# Computed maximum atomic spin moment and density of states near the Fermi level of point defects in crystals that contain iron

In the following table you will find 12 point defects in crystals that contain iron together with their maximum atomic spin moment and density of states near the Fermi level. All of these numbers were calculated with LDA in Quantum ESPRESSO 7.5. Before these calculations, I relaxed the crystal structures with PBEsol.

```
crystal	crystal structure	defect	max. spin moment of an atom (μB)	DOS within 0.4 eV of the Fermi level (states/eV per atom)
FeN	I-4m2	12.5% Se, +2.4% biaxial strain in the (001) plane	0.6	0.8
ScFe2	P6_3/mmc	12.5% Cu	1.4	1.1
Fe	R-3m	11.1% Co, +4.5% biaxial strain in the (111) plane	2.4	0.8
Fe5Ni3	C222	20% Zn, +2% biaxial strain in the (001) plane	2.5	1.0
FeCo2Ni	P4/mmm	25% Cu	2.5	1.1
FeNiPt	P3m1	25% Ga	2.6	1.0
MnFeCo3Ni3	P-4m2	16.7% Cu	2.7	1.2
FeNi3	Cu3Au type	25% Zn	2.7	0.8
Fe2Ni9Pt	P4/mmm	11.1% Cu	2.7	1.1
Fe3Co2Ni	P4/mmm	16.7% Pt	2.8	1.0
VFeRu2	Heusler	25% Ta	2.9	1.0
Ba2NbFeO6	P4/mmm	16.7% F	3.2	0.3
```

As far as this table goes, the density of states near the Fermi level does not follow the maximum atomic spin moment in any recognisable way. The maximum atomic spin moment ranges from 0.6 μB for FeN with 12.5% Se to 3.2 μB for Ba2NbFeO6 with 16.7% F.